**Calculated formation energy and Debye temperature for crystals that contain selenium**

None of the values in this table are measured. The formation energy and Debye temperature of these 10 crystals that contain selenium come from MACE-MPA-0+D3(BJ) calculations carried out in MACE.

| crystal | formation energy (eV/atom) | elastic Debye temperature (K) |
|---|---|---|
| Y4Cu4SeS3O4 (I4mm) | -2.114 | 335.56 |
| ZrHfTi2Se8 (Pm) | -1.154 | 262.53 |
| Zn3SeS2 (C222) | -0.635 | 326.68 |
| Na2Sb2TeSe3 (Pm) | -0.632 | 219.12 |
| VCu3SeS3 (R3m) | -0.554 | 321.12 |
| Cd4TeSe2S (Cm) | -0.528 | 162.35 |
| VCu3Se3S (R3m) | -0.459 | 273.54 |
| InSb3Te4Se2 (Cm) | -0.220 | 157.79 |
| Hg3SeS2 (C2) | -0.208 | 145.09 |
| As4Te4SeS (P2/m) | -0.056 | 133.96 |

The formation energy runs from -2.114 eV/atom for Y4Cu4SeS3O4 up to -0.056 eV/atom for As4Te4SeS. In most cases, going to a crystal with a higher formation energy brings a lower Debye temperature. The tendency does not hold everywhere. Take VCu3SeS3 and ZrHfTi2Se8: VCu3SeS3 has the higher formation energy, -0.554 eV/atom against -1.154 eV/atom, but its Debye temperature of 321.12 K is higher than the 262.53 K of ZrHfTi2Se8. A similar formation energy does not mean a similar Debye temperature. For Zn3SeS2 the values are -0.635 eV/atom and 326.68 K, for Na2Sb2TeSe3 they are -0.632 eV/atom and 219.12 K.